Crystals that contain aluminium: Drude plasma energy, volume per atom, density and product of resistivity and mean free path

The table below lists the Drude plasma energy, volume per atom, density and product of resistivity and mean free path of 7 crystals that contain aluminium, calculated with PBE+rVV10L in VASP 6.6.1.

| crystal | structure | Drude plasma energy (eV) | volume per atom (Å³) | density (g/cm³) | resistivity × mean free path (×10⁻¹⁶ Ω m²) |
|---|---|---|---|---|---|
| AlNi | CsCl type | 7.1 | 12.014 | 5.9 | 7.39 |
| Al2NiPt | P4/mmm | 6.9 | 13.326 | 9.6 | 8.43 |
| AlCu | P4/mmm | 8.2 | 13.457 | 5.6 | 7.94 |
| AlPt | CsCl type | 8.0 | 14.642 | 12.6 | 8.04 |
| TaAl3 | I4/mmm | 2.0 | 15.864 | 6.9 | 48.30 |
| TiAl | P4/mmm | 4.8 | 16.110 | 3.9 | 8.97 |
| Al2Pt | antifluorite | 7.9 | 17.396 | 7.9 | 8.24 |

In most cases, the crystals with the larger product of resistivity and mean free path showed the lower Drude plasma energy. The trend did not hold for AlPt and AlNi: AlPt had the larger product of resistivity and mean free path (8.04 ×10⁻¹⁶ Ω m², against 7.39 ×10⁻¹⁶ Ω m² for AlNi), but its Drude plasma energy, 8.0 eV, was higher than that of AlNi, 7.1 eV. The product of resistivity and mean free path ranged from 7.39 ×10⁻¹⁶ Ω m² for AlNi to 48.30 ×10⁻¹⁶ Ω m² for TaAl3.